**Calculated density and density of states near the Fermi level of crystals of space group P4/mmm**

The following table gives the density and density of states near the Fermi level of 17 crystals of space group P4/mmm, as calculated with r2SCAN in VASP.

```
crystal    density (g/cm³)  DOS within 0.2 eV of the Fermi level (states/eV per atom)
TaAl5CuMo             6.59                                                      0.386
MgTaN2                9.53                                                      0.170
TaRuPb2O6            10.14                                                      0.214
HfVN2                10.39                                                      0.345
Li3La                 2.40                                                      1.469
GaH2F                 3.36                                                      0.051
MnPt                 13.83                                                      0.231
PdPtW6               18.91                                                      0.720
TaCo2Rh              13.14                                                      0.662
InPbO2                8.95                                                      0.276
In4NiPd               8.33                                                      0.433
Al6CuPt               5.85                                                      0.340
NbCo2Ru              10.21                                                      0.919
ZnHgSeS               7.76                                                      0.258
AgAu2Sn              13.29                                                      0.269
In6Pd                 7.68                                                      0.426
CaIn2Sn               6.17                                                      0.458
```

For these crystals, the density of states near the Fermi level was not a useful guide to the density, as the two showed no clear relation. The highest density in the table was found for PdPtW6 (18.91 g/cm³), the lowest for Li3La (2.40 g/cm³). Separating the 3 crystals that contain platinum from the others gave a mean density of 12.86 g/cm³ for the former and 8.42 g/cm³ for the latter.